## Calculated density of states near the Fermi level and work function of films with (001) faces

We calculated the density of states near the Fermi level and work function of 12 films with (001) faces with PBE, using Quantum ESPRESSO. The values are collected below. The crystal structures were relaxed beforehand with PBEsol.

| crystal | crystal structure | film | DOS within 0.2 eV of the Fermi level (states/eV per atom) | work function (eV) |
|---|---|---|---|---|
| Mo(001) | bcc | 7.8 Å | 1.36 | 3.998 |
| Zr2PtSi(001) | – | 8 Å, Si at the surface | 0.87 | 3.887 |
| TiSi(001) | Pnma | 9.9 Å | 0.84 | 4.085 |
| NaNiSe2(001) | C2/c | 7.3 Å | 0.68 | 4.687 |
| Ni3Se4(001) | C2/m | 10.5 Å | 0.68 | 5.121 |
| BaNi2As2(001) | C2/m | 11.7 Å | 0.68 | 4.159 |
| MoB(001) | Cmcm | 7.7 Å | 0.67 | 4.315 |
| NaYBi(001) | I4/mmm | 8.3 Å | 0.58 | 3.101 |
| Zr2Ti3Si10(001) | – | 11 Å, Zr at the surface | 0.48 | 3.331 |
| NiRuGe2(001) | P2_1/m | 18.9 Å | 0.40 | 4.455 |
| Al2Cu(001) | Immm | 4.1 Å | 0.39 | 4.405 |
| HfN(001) | rock salt | 18.0 Å | 0.30 | 2.206 |

In this set, the density of states near the Fermi level does not follow the work function in any clear way. The highest density of states near the Fermi level in the table belongs to Mo(001) (1.36 states/eV per atom), the lowest to HfN(001) (0.30 states/eV per atom).